Aluminium vacancies compared by defect formation energy and density of states near the Fermi level

The table lists the defect formation energy and density of states near the Fermi level of 9 aluminium vacancies, calculated with PBEsol in GPAW 26.7.0.

```
crystal    crystal structure                                                      defect  defect formation energy (eV)  DOS within 0.4 eV of the Fermi level (states/eV per atom)
MgAlB4                  Immm                                Al vacancy, cell of 23 atoms                         2.267                                                       0.21
TiNbAl6                 C2/m  Al vacancy (next to 8 Al, 2 Nb and 2 Ti), cell of 23 atoms                         2.520                                                       0.49
Al6Pt6W                   Cm                  Al vacancy (site 2 of 4), cell of 25 atoms                         2.644                                                       0.43
Al5Ga                   C2/m                  Al vacancy (site 3 of 3), cell of 35 atoms                         0.637                                                       0.40
Al4Cu                   Immm       Al vacancy (next to 11 Al and 1 Cu), cell of 34 atoms                         0.553                                                       0.39
Al6Ga                   C2/m                Al vacancy (next to 12 Al), cell of 34 atoms                         0.770                                                       0.41
Ti3Al8Mo                Imm2                  Al vacancy (site 6 of 8), cell of 23 atoms                         1.810                                                       0.59
Al9CuAgIr               P4mm        Al vacancy (next to 8 Al and 4 Ir), cell of 23 atoms                         0.305                                                       0.32
Nb6AlIn                 Pm-3                                Al vacancy, cell of 31 atoms                         4.242                                                       1.25
```

The lowest defect formation energy belongs to the Al vacancy in Al9CuAgIr (0.305 eV), the highest defect formation energy to the Al vacancy in Nb6AlIn (4.242 eV). In most cases, a crystal with a higher density of states near the Fermi level also shows a higher defect formation energy. The Al vacancy in Al5Ga runs against this tendency: its density of states near the Fermi level is higher than that of the Al vacancy in MgAlB4 (0.40 states/eV per atom against 0.21 states/eV per atom), yet its defect formation energy is lower (0.637 eV against 2.267 eV). Neutral defects are considered throughout, and the energies use the pure elements as the reservoir for exchanged atoms.